### Calculated elastic constant C11, elastic constant C33, shear modulus and elastic constant C12 of crystals of space group R-3m that contain oxygen

The elastic constant C11, elastic constant C33, shear modulus and elastic constant C12 of 10 crystals of space group R-3m that contain oxygen were computed with PET-OMat-S. UPET 0.3.1 was used for all runs, and the table shows the results.

| crystal | C11 (GPa) | C33 (GPa) | shear modulus (GPa) | C12 (GPa) |
|---|---|---|---|---|
| Al2CO | 355 | 385.69 | 118.85 | 106.6 |
| Co2Ni3O5 | 284 | 281.42 | 81.75 | 120.2 |
| AlFeAu2O4 | 268 | 390.42 | 76.47 | 66.0 |
| AlCuO2 | 279 | 526.81 | 74.35 | 70.8 |
| Li2Cr3SeO8 | 199 | 260.05 | 68.39 | 69.8 |
| CdNiO2 | 248 | 255.70 | 64.47 | 114.5 |
| Li4Cr3NiO8 | 274 | 182.67 | 57.58 | 87.7 |
| YbMnO2 | 207 | 160.65 | 46.16 | 101.8 |
| InCuO2 | 164 | 294.59 | 41.26 | 64.8 |
| ScAuO2 | 182 | 331.20 | 35.38 | 59.1 |

The shear modulus and the elastic constant C11 tend to rise together. A higher shear modulus usually comes with a higher elastic constant C11. Li2Cr3SeO8 and Li4Cr3NiO8 go against this. Li2Cr3SeO8 has a higher shear modulus (68.39 GPa against 57.58 GPa), yet its elastic constant C11 is lower (199 GPa against 274 GPa).